**Crystals that contain silicon: density, Drude plasma energy and product of resistivity and mean free path**

The table lists the density, Drude plasma energy and product of resistivity and mean free path of 9 crystals that contain silicon, as calculated with r2SCAN in the unnamed plane-wave code.

\begin{tabular}{lrrr}
\hline
crystal & density (g/cm³) & Drude plasma energy (eV) & resistivity × mean free path (×10⁻¹⁶ Ω m²) \\
\hline
HfTaSi (Fmmm) & 12.576 & 4.03 & 14.9 \\
TaSiGe (F222) & 10.128 & 3.78 & 21.6 \\
HfTiSiGe (Cmm2) & 8.104 & 4.33 & 15.0 \\
TiSi2 (Fddd) & 4.123 & 5.34 & 12.0 \\
NbSiC2 (P3m1) & 4.915 & 3.92 & 10.8 \\
WSiGe (I4mm) & 11.073 & 2.61 & 52.6 \\
Lu2AlSi2 (Immm) & 7.621 & 4.53 & 14.9 \\
HfMoSi (P3m1) & 9.441 & 3.94 & 14.8 \\
TiMoSi4 (C2/m) & 5.177 & 4.80 & 14.2 \\
\hline
\end{tabular}

Where the density is higher, the product of resistivity and mean free path is, as a rule, larger too. Against this trend, the product of resistivity and mean free path of HfTaSi (14.9 ×10⁻¹⁶ Ω m²) is smaller than that of TaSiGe (21.6 ×10⁻¹⁶ Ω m²), even though the density of HfTaSi (12.576 g/cm³) is higher than that of TaSiGe (10.128 g/cm³). Among the crystals listed, HfTaSi has the highest density, at 12.576 g/cm³, and TiSi2 the lowest, at 4.123 g/cm³.